**Data set of argon interstitials: defect formation energy and density of states near the Fermi level**

This table lists the defect formation energy and density of states near the Fermi level of 6 argon interstitials. All values were calculated with r2SCAN in VASP.

```
crystal  crystal structure                             defect  defect formation energy (eV)  DOS within 0.4 eV of the Fermi level (states/eV per atom)
Sc3S2                 R-3m  Ar interstitial, cell of 36 atoms                           4.0                                                      0.609
ThCu2               P6/mmm  Ar interstitial, cell of 37 atoms                           5.7                                                      0.664
Ge                    Ia-3  Ar interstitial, cell of 33 atoms                           3.9                                                      0.194
CuAsS                 Pnma  Ar interstitial, cell of 25 atoms                           3.6                                                      0.112
SrPt3P              P4/nmm  Ar interstitial, cell of 31 atoms                           4.9                                                      0.316
Mg2Sc             P6_3/mmc  Ar interstitial, cell of 25 atoms                           4.8                                                      0.861
```

As a rule, the density of states near the Fermi level is higher where the defect formation energy is higher. This is a tendency, not a strict law. The Ar interstitial in ThCu2 and the Ar interstitial in Mg2Sc are an example where the tendency fails: the defect formation energy of the Ar interstitial in ThCu2 is higher (5.7 eV against 4.8 eV), and still its density of states near the Fermi level, 0.664 states/eV per atom, is lower than the 0.861 states/eV per atom found for the Ar interstitial in Mg2Sc.